Computed shear modulus, transverse speed of sound and longitudinal speed of sound for crystals that contain lithium

Each row of the table belongs to one of 8 crystals that contain lithium and gives shear modulus, transverse speed of sound and longitudinal speed of sound, calculated with PET-OMat-S in UPET.

| crystal | structure | shear modulus (GPa) | transverse speed of sound (km/s) | longitudinal speed of sound (km/s) |
|---|---|---|---|---|
| LiCuHgI4 | P222 | 6.56 | 1.136 | 2.12 |
| BaSrLi2Bi2 | P-3m1 | 18.99 | 1.825 | 3.01 |
| Li4Pt | Im-3m | 14.66 | 1.971 | 3.73 |
| Li6VBr7Cl | I4mm | 13.57 | 1.973 | 3.42 |
| LiNiSeS | P3m1 | 30.87 | 2.564 | 4.65 |
| Li2FeO4 | Cmcm | 22.40 | 2.775 | 5.27 |
| LiTi2 | P6_3/mmc | 32.57 | 3.052 | 5.78 |
| CaLiAs | P-6m2 | 26.40 | 2.915 | 4.98 |

The shear modulus is highest for LiTi2 (32.57 GPa) and lowest for LiCuHgI4 (6.56 GPa). As a rule, a higher shear modulus goes with a higher longitudinal speed of sound in this table. Compare LiNiSeS with Li2FeO4: LiNiSeS has the higher shear modulus, 30.87 GPa against 22.40 GPa, and still its longitudinal speed of sound (4.65 km/s) is lower than that of Li2FeO4 (5.27 km/s).